### Crystals that contain calcium: density of states near the Fermi level and net spin moment per atom

This entry recorded the density of states near the Fermi level and net spin moment per atom of 12 crystals that contain calcium. All values were calculated at the r2SCAN level with VASP. Structural relaxation had been carried out earlier with a different method, PBE.

| crystal | DOS within 0.2 eV of the Fermi level (states/eV per atom) | net moment per atom (μB) |
|---|---|---|
| CaMnSi (P4/nmm) | 0.664 | 0.81 |
| CaMnBi2 (P4/nmm) | 0.524 | 1.09 |
| CaCo2As2 (I4/mmm) | 0.467 | 0.34 |
| CaTiBePb2 (P4/nmm) | 0.328 | 0.36 |
| SrCaRu2O6 (Imm2) | 0.299 | 0.40 |
| Ca2NbRuO6 (I4/m) | 0.298 | 0.10 |
| SrCaRu2O6 (I-42m) | 0.287 | 0.40 |
| SrCaHfRuO6 (F-43m) | 0.256 | 0.20 |
| CaLaFe2O6 (Fm-3m) | 0.241 | 0.80 |
| Ca2NbFeO6 (P4/mmm) | 0.134 | 0.47 |
| Ca2NbFeO6 (Pmm2) | 0.100 | 0.47 |
| Ca2NbMnO6 (P4/mmm) | 0.094 | 0.38 |

The density of states near the Fermi level ranged from 0.094 states/eV per atom for Ca2NbMnO6 to 0.664 states/eV per atom for CaMnSi. No clear relation between the density of states near the Fermi level and the net spin moment per atom appeared in this table. For the 8 crystals that contain oxygen, the mean density of states near the Fermi level came to 0.214 states/eV per atom. The remaining crystals averaged 0.496 states/eV per atom.